Calculated band gap and ionisation energy for films that contain phosphorus

We calculated band gap and ionisation energy for 6 films that contain phosphorus. All values come from RPBE calculations carried out in SIESTA.

| crystal | crystal structure | film | band gap (eV) | ionisation energy (eV) |
|---|---|---|---|---|
| ZnP2O6(001) | C2/c | 4.7 Å | 3.0 | 8.05 |
| Al2PN(11-20) | R3m | 3.4 Å | 2.8 | 5.68 |
| InBP2(11-20) | R3m | 3.7 Å | 1.2 | 5.18 |
| Ga3SbP2(010) | Imm2 | 12.2 Å | 0.7 | 4.40 |
| GaAlP2(11-20) | R3m | 5.8 Å | 0.6 | 5.42 |
| In3AsP2(010) | Imm2 | 19.2 Å | 0.6 | 4.88 |

The ionisation energy ranges from 4.40 eV for Ga3SbP2(010) to 8.05 eV for ZnP2O6(001). There is a general tendency for a higher ionisation energy to go with a larger band gap. A departure from this pattern is seen for GaAlP2(11-20) and Ga3SbP2(010). Their ionisation energies are 5.42 eV and 4.40 eV, so GaAlP2(11-20) has the higher ionisation energy, but the band gaps are 0.6 eV and 0.7 eV, so the band gap of GaAlP2(11-20) is smaller.